Table of Fermi velocity and density of states near the Fermi level for crystals that contain nickel

Values of Fermi velocity and density of states near the Fermi level for 16 crystals that contain nickel. They were calculated in GPAW 26.7.0 with RPBE. Geometries were not relaxed here. They were taken from a relaxation with PBEsol. The mean atomic mass is not a calculated result. It follows from the formula.

```
crystal,mean Fermi velocity (×10⁵ m/s),DOS within 0.2 eV of the Fermi level (states/eV per atom),mean atomic mass (u)
TiNiPtRu (P4mm),2.142,1.068,100.68
NiPbS2 (P-3m1),4.436,0.564,82.50
NiPtS2 (P-3m1),3.320,0.612,79.47
NiPdSiGe (P4mm),6.319,0.298,66.46
NiGe (NiAs type),6.895,0.467,65.66
CoNiCu2 (P4mm),3.358,0.699,61.18
NiSnS2 (P-3m1),4.939,0.655,60.38
FeNi (P4/mmm),4.785,0.608,57.27
FeNi (R-3m),3.539,0.865,57.27
Al2NiRu (P4/mmm),5.306,0.349,53.43
AlNiCu (I4mm),6.516,0.446,49.74
NiGeS2 (P-3m1),4.567,0.626,48.86
CoNiS2 (P-3m1),3.073,0.848,45.44
NiSi (Pmmn),5.845,0.269,43.39
AlNi (R-3m),6.357,0.395,42.84
NiSi2 (fluorite),6.537,0.294,38.29
```

A higher density of states near the Fermi level mostly goes with a lower Fermi velocity in this table. An example that breaks the trend is NiGe, whose density of states near the Fermi level of 0.467 states/eV per atom is higher than the 0.269 states/eV per atom of NiSi, but whose Fermi velocity of 6.895 ×10⁵ m/s is higher than the 5.845 ×10⁵ m/s of NiSi.